# Substitution energy and change in volume per atom for a set of zinc-doped crystals that contain silicon

The table lists the substitution energy and change in volume per atom of 9 zinc-doped crystals that contain silicon. All values were calculated with MACE-MPA-0 in MACE.

\begin{tabular}{lrrrr}
\hline
crystal & crystal structure & defect & substitution energy (eV) & change in volume (\%) \\
\hline
VSi2 & P6\_422 & Zn-doped, cell of 27 atoms & 1.2 & 0.8 \\
SiC & P3m1 & Zn-doped, cell of 40 atoms & 3.3 & 1.4 \\
AlCo2Si2 & P-3m1 & Zn-doped, cell of 45 atoms & 0.9 & 0.3 \\
VMo4Si2Ge & I4/mcm & Zn-doped, cell of 32 atoms & -0.2 & -0.2 \\
LaCu2Si2 & I4/mmm & Zn-doped, cell of 25 atoms & 0.2 & 0.6 \\
Pt2MoSi3 & Pmc2\_1 & Zn-doped, cell of 24 atoms & 0.8 & 0.6 \\
Pd2Si & P-62m & Zn-doped, cell of 27 atoms & 1.1 & 0.6 \\
Nb5Si3 & I4/mcm & Zn-doped, cell of 32 atoms & 1.8 & 0.6 \\
Co3PtSi4 & R3 & Zn-doped, cell of 32 atoms & 2.2 & 1.7 \\
\hline
\end{tabular}

Zn-doped SiC has the highest substitution energy, at 3.3 eV, and Zn-doped VMo4Si2Ge the lowest, at -0.2 eV. Crystals with a higher substitution energy mostly have a larger change in volume per atom as well. The tendency does not hold for Zn-doped AlCo2Si2 and Zn-doped LaCu2Si2. Although the substitution energy of Zn-doped AlCo2Si2 is higher (0.9 eV against 0.2 eV), its change in volume per atom is smaller (0.3 % against 0.6 %). Defect energies are given for neutral defects, with atoms exchanged with the pure elements.